The following table contains calculated values of the lattice parameter a, longitudinal speed of sound and Debye temperature for 9 crystals of the Cu3Au type. The calculations were carried out in UPET with PET-OMat-S.

```
crystal   a (Å)  longitudinal speed of sound (km/s)  elastic Debye temperature (K)
RhRu3    3.8111                                 6.6                          530.8
AlNi3    3.5547                                 6.3                          496.8
FeRu3    3.7379                                 6.2                          526.3
NbRu3    3.9006                                 6.0                          435.5
Ni3Ru    3.5991                                 5.7                          434.5
CuRu3    3.7788                                 5.7                          398.6
Li3Cu    3.9183                                 3.6                          237.1
CaAg3    4.4059                                 3.0                          133.7
Ac3La    5.5593                                 2.1                           97.8
```

As a rule, the crystals with the higher longitudinal speed of sound are those with the smaller lattice parameter a. An exception is found in RhRu3 and Ni3Ru: RhRu3 has the higher longitudinal speed of sound of the two (6.6 km/s against 5.7 km/s), yet its lattice parameter a is larger than that of Ni3Ru (3.8111 Å against 3.5991 Å).